### Calculated mean nearest-neighbour distance and density for crystals of space group P-43m

This table holds calculated mean nearest-neighbour distance and density for 7 crystals of space group P-43m. The method was CHGNet 0.3.0, and the program was the chgnet package.

```
crystal,mean nearest-neighbour distance (Å),density (g/cm³)
GaIn3Sb4,2.77,5.355
GaIn3Bi4,2.84,6.746
Ga3InAs4,2.53,5.100
GaIn3As4,2.57,5.283
Hf3TiO8,2.00,9.039
Cd4Se3S,2.62,5.143
GaIn3P4,2.46,4.558
```

No clear link between mean nearest-neighbour distance and density appears here. In the series GaIn3P4 2.46 Å, GaIn3As4 2.57 Å, GaIn3Sb4 2.77 Å, GaIn3Bi4 2.84 Å, one element moves down its group and the mean nearest-neighbour distance rises each time. Mean nearest-neighbour distance ranges from 2.00 Å for Hf3TiO8 to 2.84 Å for GaIn3Bi4.